The table lists the density of states near the Fermi level and maximum atomic spin moment of 6 crystals of four elements, calculated with AM05 in VASP. All crystal structures had first been relaxed with PBEsol.

| crystal | structure | DOS within 0.2 eV of the Fermi level (states/eV per atom) | max. spin moment of an atom (μB) |
|---|---|---|---|
| Mg2MnZnO4 | P4mm | 0.07 | 4.2 |
| Ba2NbFeO6 | P4/mmm | 0.26 | 3.3 |
| HfNbCrN3 | P3m1 | 0.37 | 2.2 |
| Nb2CrCN2 | Immm | 0.49 | 2.0 |
| SrTiCuH6 | F-43m | 0.83 | 0.8 |
| ZrNbVN3 | Imm2 | 0.56 | 0.6 |

The highest density of states near the Fermi level belongs to SrTiCuH6, at 0.83 states/eV per atom, and the lowest density of states near the Fermi level to Mg2MnZnO4, at 0.07 states/eV per atom. Where the density of states near the Fermi level is higher, the maximum atomic spin moment tends to be smaller. The tendency does not hold for SrTiCuH6 against ZrNbVN3. With a density of states near the Fermi level of 0.83 states/eV per atom against 0.56 states/eV per atom, SrTiCuH6 still has a maximum atomic spin moment of 0.8 μB, which is larger than the 0.6 μB of ZrNbVN3.